The table below lists the minimum direct gap, electron affinity, ionisation energy and mean nearest-neighbour distance of 11 films with (001) faces that contain oxygen, as I calculated them with HSE06 in the unnamed code.

```
crystal	crystal structure	film	minimum direct gap (eV)	electron affinity (eV)	ionisation energy (eV)	mean nearest-neighbour distance (Å)
Li2O(001)	Pnma	14.6 Å	3.91	0.8	4.8	1.901
GaBiO3(001)	Pcca	19.8 Å	3.05	2.4	5.4	1.901
BaMoO4(001)	I4_1/a	9.5 Å	5.63	2.4	8.0	1.920
Ag2SO3(001)	P2_1/c	14.1 Å	4.14	3.0	6.7	1.774
SiO2(001)	rutile	9.4 Å	4.52	3.4	7.9	1.708
TaGaO4(001)	P2/c	5.0 Å	4.65	3.5	8.1	1.853
NbGaO4(001)	P2/c	12.4 Å	4.30	3.6	7.9	1.888
Bi2SO2(001)	Pnnm	9.5 Å	1.35	3.9	5.1	2.261
ZnMoO4(001)	P2/c	4.9 Å	4.94	4.0	8.9	1.777
Ag2SeO4(001)	Fddd	9.4 Å	2.66	4.8	7.5	1.855
ScVO4(001)	I4_1/a	7.9 Å	4.14	4.9	8.9	1.773
```

Where the ionisation energy is higher, the minimum direct gap tends to be larger too. One deviation concerns ScVO4(001) and BaMoO4(001): with 8.9 eV against 8.0 eV, ScVO4(001) has the higher ionisation energy, yet its minimum direct gap, 4.14 eV, is smaller than the 5.63 eV of BaMoO4(001). Compared with Li2O(001), Ag2SeO4(001) is also out of line. Its ionisation energy is higher (7.5 eV against 4.8 eV), whereas its minimum direct gap is smaller (2.66 eV against 3.91 eV).